**Table of formation energy, lattice parameter c, mean nearest-neighbour distance and density for crystals of space group P-4m2 that contain oxygen**

The table below lists formation energy, lattice parameter c, mean nearest-neighbour distance and density for 7 crystals of space group P-4m2 that contain oxygen, calculated with WC in SIESTA 5.4.2.

| crystal | formation energy (eV/atom) | c (Å) | mean nearest-neighbour distance (Å) | density (g/cm³) |
|---|---|---|---|---|
| ZnCdO2 | -1.281 | 4.887 | 2.04 | 6.2 |
| BiVO4 | -1.633 | 5.886 | 2.06 | 7.7 |
| MgCdO2 | -1.870 | 4.875 | 2.05 | 5.0 |
| ZrGeO4 | -2.425 | 5.355 | 1.97 | 5.9 |
| LuTaO4 | -3.319 | 5.290 | 2.08 | 10.5 |
| ZrTiO4 | -3.321 | 5.148 | 1.99 | 5.4 |
| ZrHfO4 | -3.647 | 5.163 | 2.08 | 8.4 |

Broadly, a higher density comes with a larger mean nearest-neighbour distance in this table, although the pattern is not strict. The tendency does not hold for ZrGeO4 and MgCdO2. Although ZrGeO4 has the higher density, 5.9 g/cm³ compared with 5.0 g/cm³, its mean nearest-neighbour distance of 1.97 Å is smaller than the 2.05 Å of MgCdO2.